## Calculated Fermi velocity, maximum atomic spin moment and degree of spin polarisation near the Fermi level in crystals that contain platinum

The table lists Fermi velocity, maximum atomic spin moment and degree of spin polarisation near the Fermi level for 10 crystals that contain platinum. All values were calculated with PBE in SIESTA.

| crystal | mean Fermi velocity (×10⁵ m/s) | max. spin moment of an atom (μB) | degree of spin polarisation (%) |
|---|---|---|---|
| Fe2PdPt (P4/mmm) | 4.616 | 3.031 | 52.4 |
| Fe2NiPt (P3m1) | 2.930 | 2.855 | 65.0 |
| FeNi2Pt (P-3m1) | 2.886 | 2.838 | 68.0 |
| CoPt2Rh (C2/m) | 3.045 | 2.051 | 26.6 |
| CoNiPdPt (P4mm) | 3.176 | 1.954 | 67.9 |
| CoNiCuPt (Pmmm) | 2.304 | 1.909 | 72.9 |
| CoNi2Pt (Pmm2) | 2.140 | 1.889 | 74.3 |
| Ni2PdPt (P2/m) | 2.510 | 0.853 | 73.5 |
| Ni2PdPt (Pmm2) | 1.960 | 0.841 | 78.1 |
| NiCu2Pt (P3m1) | 3.167 | 0.545 | 57.0 |

Of the crystals in the table, Fe2PdPt has the highest Fermi velocity, at 4.616 ×10⁵ m/s. The lowest Fermi velocity belongs to Ni2PdPt (Pmm2), at 1.960 ×10⁵ m/s. A higher degree of spin polarisation near the Fermi level mostly goes with a lower Fermi velocity. This is a tendency, not a strict rule. Compare CoNiPdPt with CoPt2Rh. The degree of spin polarisation near the Fermi level of CoNiPdPt is higher: 67.9 % against 26.6 %. The Fermi velocity of CoNiPdPt is higher: 3.176 ×10⁵ m/s against 3.045 ×10⁵ m/s.